Calculated bulk modulus, elastic constant C33, Debye temperature and longitudinal speed of sound for crystals of space group I4_1/amd

For 11 crystals of space group I4_1/amd, the bulk modulus, elastic constant C33, Debye temperature and longitudinal speed of sound were computed at the SevenNet-0 level with SevenNet 0.13.0. The table gives the results.

```
crystal,bulk modulus (GPa),C33 (GPa),elastic Debye temperature (K),longitudinal speed of sound (km/s)
ZrSiO4,202.5,435,666,8.5
TiO2,177.3,192,533,8.0
BSbO4,198.5,503,692,7.8
SnSiO4,193.8,420,613,7.7
HfSiO4,211.8,451,569,7.1
CaZnO2,118.8,272,464,6.2
HfNbO4,219.5,409,444,6.1
ZrSiS4,73.1,188,344,5.8
SnO2,135.2,166,361,5.7
HfO2,174.4,215,336,5.4
LuAsS4,41.3,141,221,3.8
```

As the elastic constant C33 grows, the bulk modulus tends to grow with it, though not in every case. Compare BSbO4 and HfNbO4: the elastic constant C33 is 503 GPa for BSbO4 and 409 GPa for HfNbO4, while the bulk modulus is 198.5 GPa and 219.5 GPa. Against the tendency, the bulk modulus of BSbO4 is lower. Among the 3 crystals that contain hafnium, the bulk modulus averages 201.9 GPa. Outside this group the average is 142.6 GPa.